Lattice parameter b, mean nearest-neighbour distance and lattice parameter c in crystals of space group Amm2 that contain arsenic from calculations

Here, 7 crystals of space group Amm2 that contain arsenic are listed with their lattice parameter b, mean nearest-neighbour distance and lattice parameter c. Each value was computed with SevenNet-l3i5+D3(BJ) in SevenNet.

| crystal | b (Å) | mean nearest-neighbour distance (Å) | c (Å) |
|---|---|---|---|
| Al2Ga2AsP3 | 7.7727 | 2.3655 | 10.97 |
| Ga4SbAs2P | 8.0913 | 2.4252 | 11.44 |
| Al4SbAs2P | 8.1452 | 2.4410 | 11.51 |
| Al3InAs4 | 8.1866 | 2.4796 | 11.57 |
| Ca8BiAs3O2 | 6.4359 | 2.5913 | 15.71 |
| In4SbAs2P | 8.7379 | 2.6240 | 12.35 |
| Ca8Bi3AsO2 | 6.5679 | 2.6402 | 16.35 |

- When the mean nearest-neighbour distance is larger, the lattice parameter c is usually larger too.
- Comparing In4SbAs2P and Ca8BiAs3O2 shows an exception. The mean nearest-neighbour distance is larger for In4SbAs2P (2.6240 Å) than for Ca8BiAs3O2 (2.5913 Å). The lattice parameter c, however, is smaller for In4SbAs2P (12.35 Å) than for Ca8BiAs3O2 (15.71 Å).
- In the series Al4SbAs2P 2.4410 Å, Ga4SbAs2P 2.4252 Å, In4SbAs2P 2.6240 Å, one element is replaced by the next one down its group. The mean nearest-neighbour distance rises at some steps and falls at others.
- The largest mean nearest-neighbour distance in the table belongs to Ca8Bi3AsO2 (2.6402 Å). The smallest mean nearest-neighbour distance belongs to Al2Ga2AsP3 (2.3655 Å).